## Films with (001) faces: electron affinity, band gap and ionisation energy

The table lists 9 films with (001) faces with their electron affinity, band gap and ionisation energy. All values come from MS2 calculations run in VASP. One point on the geometry. The structures come from an earlier relaxation with PBEsol.

```
crystal,crystal structure,film,electron affinity (eV),band gap (eV),ionisation energy (eV)
Ba2PbSe3(001),–,"9 Å, Ba at the surface",2.294,1.383,3.7
Sr2PbSe3(001),–,"9 Å, Sr at the surface",2.718,1.349,4.1
HfTiO4(001),P2_1,10.1 Å,1.607,2.945,4.6
ZnO(001),rock salt,10.7 Å,4.320,0.833,5.2
Bi2Se3(001),Pnma,11.4 Å,4.300,1.246,5.5
MgS(001),rock salt,10.4 Å,2.307,3.458,5.8
RbCl(001),rock salt,16.4 Å,0.809,5.429,6.2
RbTcO4(001),I4_1/a,13.1 Å,3.875,3.780,7.7
SiO2(001),P4_12_12,8.8 Å,4.255,3.986,8.2
```

- RbCl(001) has the largest band gap here, 5.429 eV. ZnO(001) has the smallest, 0.833 eV.
- The band gap and the ionisation energy tend to move together. A larger band gap usually comes with a higher ionisation energy. There can be exceptions.
- Ba2PbSe3(001) and ZnO(001) break the pattern. The band gap of Ba2PbSe3(001) is larger: 1.383 eV against 0.833 eV. But its ionisation energy is lower: 3.7 eV against 5.2 eV.
- Likewise for HfTiO4(001) compared with Bi2Se3(001). The larger band gap belongs to HfTiO4(001), with 2.945 eV against 1.246 eV. Its ionisation energy should then follow the tendency. Instead it is lower, with 4.6 eV against 5.5 eV for Bi2Se3(001).
- Group the crystals. The 3 that contain selenium have a mean band gap of 1.326 eV. The remaining ones have a mean of 3.405 eV.